Band gap, electron affinity and ionisation energy of single layers

We consider 11 single layers. Their band gap, electron affinity and ionisation energy were calculated at the LDA level with VASP 6.6.1 and are listed in the table. The calculations start from structures that had been relaxed with PBE+D3(BJ).

```json
[
  {"crystal": "BiSb3Te6", "band gap (eV)": 0.739, "electron affinity (eV)": 4.5, "ionisation energy (eV)": 5.26},
  {"crystal": "PtSnSe4", "band gap (eV)": 0.712, "electron affinity (eV)": 4.9, "ionisation energy (eV)": 5.63},
  {"crystal": "In2NCl", "band gap (eV)": 0.962, "electron affinity (eV)": 4.9, "ionisation energy (eV)": 5.87},
  {"crystal": "Hf2TiSnS8", "band gap (eV)": 0.538, "electron affinity (eV)": 6.0, "ionisation energy (eV)": 6.51},
  {"crystal": "ZrS2", "band gap (eV)": 0.970, "electron affinity (eV)": 5.6, "ionisation energy (eV)": 6.54},
  {"crystal": "BiI3", "band gap (eV)": 2.436, "electron affinity (eV)": 4.2, "ionisation energy (eV)": 6.67},
  {"crystal": "HfSnS4", "band gap (eV)": 0.169, "electron affinity (eV)": 6.5, "ionisation energy (eV)": 6.69},
  {"crystal": "CdBiClO2", "band gap (eV)": 3.063, "electron affinity (eV)": 4.1, "ionisation energy (eV)": 7.14},
  {"crystal": "CaCdBr4", "band gap (eV)": 3.179, "electron affinity (eV)": 4.4, "ionisation energy (eV)": 7.58},
  {"crystal": "MgAl2H8", "band gap (eV)": 4.412, "electron affinity (eV)": 3.4, "ionisation energy (eV)": 7.84},
  {"crystal": "ZrMo2O8", "band gap (eV)": 3.232, "electron affinity (eV)": 5.9, "ionisation energy (eV)": 9.10}
]
```

The band gap ranges from 0.169 eV for HfSnS4 to 4.412 eV for MgAl2H8. As a rule, though not without exceptions, the crystals with the larger band gaps also show the higher ionisation energies. An example that departs from the trend is In2NCl. Its band gap of 0.962 eV lies above the 0.169 eV of HfSnS4, yet its ionisation energy is lower: 5.87 eV against 6.69 eV. A mean band gap of 0.473 eV is found for the 3 crystals that contain tin, compared with 2.374 eV for the rest.